**Calculated change in volume per atom and distance to the site's neighbours of point defects in crystals that contain chromium**

We report the change in volume per atom and distance to the site's neighbours of 8 point defects in crystals that contain chromium, calculated at the SevenNet-0 level with SevenNet 0.13.0.

| crystal | crystal structure | defect | change in volume (%) | mean distance to neighbours (Å) |
|---|---|---|---|---|
| NaCrSe2 | R-3m | Cd-doped, cell of 28 atoms | -0.63 | 2.9231 |
| CrAl2Fe | P4/mmm | W-doped, cell of 32 atoms | 1.40 | 2.7813 |
| CrSb2 | I4/mcm | Ge-doped, cell of 24 atoms | -2.27 | 2.7560 |
| Cr3Ir | Pm-3n | 12.5% Au | 1.09 | 2.6761 |
| YCrO4 | I4_1/a | Ca-doped, cell of 24 atoms | 1.10 | 2.4677 |
| Cr23C6 | Fm-3m | Si-doped, cell of 29 atoms | 4.09 | 2.3321 |
| CrFeN2 | P3m1 | 5.56% S | 2.01 | 2.2351 |
| CrF2 | P2_1/c | 6.25% O, −1.2% biaxial strain in the (100) plane | -4.63 | 1.9659 |

Comparison of the change in volume per atom with the distance to the site's neighbours reveals no consistent trend across these crystals.